### Formation energy, Fermi velocity and mean nearest-neighbour distance of crystals that contain aluminium

Using VASP with PBE, we computed the formation energy, Fermi velocity and mean nearest-neighbour distance of 19 crystals that contain aluminium, and the table reports the results. Calculations of this kind do not show whether all of these crystals can be made, and some of them exist only on paper.

```json
[
  {"crystal": "YAlAu", "structure": "half-Heusler", "formation energy (eV/atom)": -0.6138, "mean Fermi velocity (×10⁵ m/s)": 2.044, "mean nearest-neighbour distance (Å)": 2.860},
  {"crystal": "MnZnAlCu", "structure": "P4mm", "formation energy (eV/atom)": -0.1406, "mean Fermi velocity (×10⁵ m/s)": 4.585, "mean nearest-neighbour distance (Å)": 2.602},
  {"crystal": "ZrMnAlCo", "structure": "F-43m", "formation energy (eV/atom)": -0.3137, "mean Fermi velocity (×10⁵ m/s)": 1.374, "mean nearest-neighbour distance (Å)": 2.635},
  {"crystal": "TaNbAl2", "structure": "I4/mmm", "formation energy (eV/atom)": -0.2584, "mean Fermi velocity (×10⁵ m/s)": 5.769, "mean nearest-neighbour distance (Å)": 2.833},
  {"crystal": "AlCoCuPt", "structure": "P4mm", "formation energy (eV/atom)": -0.2498, "mean Fermi velocity (×10⁵ m/s)": 2.741, "mean nearest-neighbour distance (Å)": 2.513},
  {"crystal": "NbAlCoNi", "structure": "P4mm", "formation energy (eV/atom)": -0.4109, "mean Fermi velocity (×10⁵ m/s)": 3.275, "mean nearest-neighbour distance (Å)": 2.515},
  {"crystal": "Ti2AlGa", "structure": "P4/mmm", "formation energy (eV/atom)": -0.4370, "mean Fermi velocity (×10⁵ m/s)": 3.509, "mean nearest-neighbour distance (Å)": 2.810},
  {"crystal": "TiAl2Pt", "structure": "Heusler", "formation energy (eV/atom)": -0.6178, "mean Fermi velocity (×10⁵ m/s)": 2.913, "mean nearest-neighbour distance (Å)": 2.702},
  {"crystal": "AlSbAsP", "structure": "P3m1", "formation energy (eV/atom)": -0.0391, "mean Fermi velocity (×10⁵ m/s)": 4.261, "mean nearest-neighbour distance (Å)": 2.498},
  {"crystal": "MnAl", "structure": "P4/mmm", "formation energy (eV/atom)": -0.2839, "mean Fermi velocity (×10⁵ m/s)": 4.629, "mean nearest-neighbour distance (Å)": 2.615},
  {"crystal": "Al2NiRh", "structure": "P3m1", "formation energy (eV/atom)": -0.2736, "mean Fermi velocity (×10⁵ m/s)": 3.761, "mean nearest-neighbour distance (Å)": 2.463},
  {"crystal": "Al2Ga", "structure": "I4/mmm", "formation energy (eV/atom)": 0.0229, "mean Fermi velocity (×10⁵ m/s)": 13.153, "mean nearest-neighbour distance (Å)": 2.857},
  {"crystal": "AlNi2Sb", "structure": "P4mm", "formation energy (eV/atom)": -0.2099, "mean Fermi velocity (×10⁵ m/s)": 5.012, "mean nearest-neighbour distance (Å)": 2.467},
  {"crystal": "AlCo2W", "structure": "Heusler", "formation energy (eV/atom)": -0.1794, "mean Fermi velocity (×10⁵ m/s)": 2.164, "mean nearest-neighbour distance (Å)": 2.543},
  {"crystal": "AlCu2Pt", "structure": "Cmmm", "formation energy (eV/atom)": -0.3267, "mean Fermi velocity (×10⁵ m/s)": 6.575, "mean nearest-neighbour distance (Å)": 2.587},
  {"crystal": "AlInAu", "structure": "half-Heusler", "formation energy (eV/atom)": -0.2499, "mean Fermi velocity (×10⁵ m/s)": 11.703, "mean nearest-neighbour distance (Å)": 2.757},
  {"crystal": "Al2CoW", "structure": "P4/mmm", "formation energy (eV/atom)": -0.2500, "mean Fermi velocity (×10⁵ m/s)": 3.953, "mean nearest-neighbour distance (Å)": 2.531},
  {"crystal": "TiAl2Co", "structure": "P3m1", "formation energy (eV/atom)": -0.1601, "mean Fermi velocity (×10⁵ m/s)": 1.749, "mean nearest-neighbour distance (Å)": 2.564},
  {"crystal": "NbAlAgRu", "structure": "I-4m2", "formation energy (eV/atom)": 0.0036, "mean Fermi velocity (×10⁵ m/s)": 3.179, "mean nearest-neighbour distance (Å)": 2.710}
]
```

The values of the Fermi velocity span a range between ZrMnAlCo, at 1.374 ×10⁵ m/s, and Al2Ga, at 13.153 ×10⁵ m/s. Within this table, the formation energy and the Fermi velocity show no clear relation.

The 6 crystals that contain cobalt have a mean Fermi velocity of 2.543 ×10⁵ m/s, the others one of 5.469 ×10⁵ m/s. Although the formation energy of AlCoCuPt (-0.2498 eV/atom) is close to that of AlInAu (-0.2499 eV/atom), their Fermi velocities differ clearly, at 2.741 ×10⁵ m/s and 11.703 ×10⁵ m/s.